## A table of formation energy, volume per atom and maximum zone-centre phonon frequency without LO shift for crystals of space group P3m1

All values in the table are calculated results: the formation energy, volume per atom and maximum zone-centre phonon frequency without LO shift of 16 crystals of space group P3m1, obtained with PET-OMAD-S in UPET.

| crystal | formation energy (eV/atom) | volume per atom (Å³) | max. phonon at Γ, no LO shift (cm⁻¹) |
|---|---|---|---|
| Zr2HfTaN4 | -1.7764 | 11.3 | 654 |
| Si4PbC5 | 0.2400 | 11.7 | 898 |
| NbWC | -0.3255 | 13.0 | 643 |
| TiTaSi | -0.1585 | 16.3 | 380 |
| ScCuS2 | -1.3581 | 17.5 | 373 |
| Cu3Au3Sn5Bi | -0.1118 | 20.8 | 220 |
| MgPb2SeS2 | -0.7915 | 23.8 | 268 |
| MgZn3Te2S2 | -0.7131 | 24.4 | 343 |
| Cd3HgS4 | -0.5225 | 24.9 | 292 |
| MgSnAs2 | -0.2171 | 27.6 | 324 |
| AlGa7Sb8 | -0.1199 | 28.6 | 314 |
| ZnPb4TeSe4 | -0.4825 | 28.9 | 239 |
| CdHg5Te3S3 | -0.1630 | 29.8 | 263 |
| MgZnTe2 | -0.5931 | 30.6 | 261 |
| ScGaSb2 | -0.2006 | 31.4 | 240 |
| Cd4Sn2Te3Se3 | -0.3077 | 33.9 | 181 |

Looking at the volume per atom, the two ends are Cd4Sn2Te3Se3 (33.9 Å³) and Zr2HfTaN4 (11.3 Å³). Most of the time, the crystals whose volume per atom is larger are the ones whose maximum zone-centre phonon frequency without LO shift is lower. AlGa7Sb8 and Cu3Au3Sn5Bi depart from this pattern. The volume per atom is larger for AlGa7Sb8 (28.6 Å³) than for Cu3Au3Sn5Bi (20.8 Å³), yet the maximum zone-centre phonon frequency without LO shift of AlGa7Sb8, at 314 cm⁻¹, is higher than the 220 cm⁻¹ found for Cu3Au3Sn5Bi. We split the table into the 5 crystals that contain tellurium and the others. The mean volume per atom is 29.5 Å³ for the first group and 20.6 Å³ for the second.